## A comparison of shear modulus and Debye temperature in crystals that contain phosphorus

For this report, 17 crystals that contain phosphorus were studied. Their shear modulus and Debye temperature, as calculated with PET-OMAD-S in UPET 0.3.1, are shown in the table. The column with the mean atomic mass follows from the formula alone and is not a calculated result.

```
crystal             shear modulus (GPa)  mean atomic mass (u)  elastic Debye temperature (K)
AlB2PN2 (P3m1)                    122.1                    18                         972.57
Al2BP3 (P3m1)                      51.6                    26                         580.40
MoPN3 (Amm2)                       62.5                    34                         544.05
CaRh2P2 (I4/mmm)                   76.2                    62                         450.37
Ga6AsPN4 (P3m1)                    59.5                    48                         444.94
Al2B3P4N (Cm)                      25.6                    22                         438.57
Ta2AsP (Pc)                        99.7                   117                         378.28
Ga3AsP2 (P3m1)                     42.3                    58                         365.19
Al4GaIn3As2P6 (Cm)                 34.4                    54                         347.45
Al2In2SbP3 (Amm2)                  29.7                    62                         304.09
K4Mg4SbP3 (I4mm)                   17.7                    39                         297.59
AlGaIn3As3P2 (Cm)                  30.5                    73                         284.94
In3AsPN (P3m1)                     27.6                    77                         260.25
InCdPS (R3m)                       24.7                    73                         258.56
In4SbAsP2 (P-42m)                  25.6                    90                         240.30
K4Mg4Sb3P (I4mm)                   14.9                    54                         235.86
Sn3P4 (P6_3/m)                     14.6                    69                         208.78
```

As a rough trend, the shear modulus is higher for crystals whose Debye temperature is higher. Al2BP3 and Ta2AsP go against this tendency. Al2BP3 has the higher Debye temperature of the two (580.40 K against 378.28 K), but its shear modulus (51.6 GPa) is lower than that of Ta2AsP (99.7 GPa).